Table: densities for crystals that contain nitrogen

The following table holds calculated values. It gives the densities for 18 crystals that contain nitrogen. The calculations used r2SCAN in the unnamed plane-wave code. A note on the mass column. No calculation is needed for it. It comes from the chemical formula alone.

```
crystal               mean atomic mass (u)  density (g/cm³)
Si3CN4 (Pm)                          19.04            2.979
GaAl3N4 (R3m)                        25.84            4.023
CaCuN (P6_3/mmc)                     39.21            4.917
Ga4SbAs4N (R3m)                      71.43            5.504
AlGaInN3 (P3m1)                      42.26            5.659
Ti3MoCN (Imm2)                       44.26            5.752
GaInAsN (I2_12_12_1)                 68.37            6.069
Ga3InN4 (Pm)                         47.50            6.384
ZrTiNbN3 (Imm2)                      45.67            7.024
Zr4CN3 (P4/mmm)                      52.37            7.061
Zr2HfTi2N5 (R3m)                     52.67            7.974
Hf2Ti3TaN6 (Cm)                      63.80           10.132
Hf2TiNbN4 (I-4m2)                    69.22           10.523
TaNbN2 (P-6)                         75.47           10.997
ZrWN2 (P3m1)                         75.77           11.358
TaNbN2 (Pbcm)                        75.47           11.788
ZrHfTaN3 (P3m1)                      82.11           11.954
HfTa2NbN4 (Pmm2)                     86.17           12.946
```

In this set, HfTa2NbN4 has the highest density: 12.946 g/cm³. Si3CN4 lies at the other end, with 2.979 g/cm³. Now compare density and mean atomic mass. Crystals with a higher density mostly have a higher mean atomic mass as well. This is a tendency, not a strict rule.

Here is a case that breaks the rule. ZrTiNbN3 has a density of 7.024 g/cm³, Ga4SbAs4N one of 5.504 g/cm³. So the density is higher for ZrTiNbN3. Its mean atomic mass is 45.67 u, though, and that is lower than 71.43 u for Ga4SbAs4N. Ga4SbAs4N is less dense than ZrTiNbN3, even though its atoms are heavier. The reason is that they take up more room: 21.553 Å³ per atom against 10.797 Å³. Split the table in two. The 5 crystals that contain tantalum have a mean density of 11.563 g/cm³. The others have a mean of 6.556 g/cm³.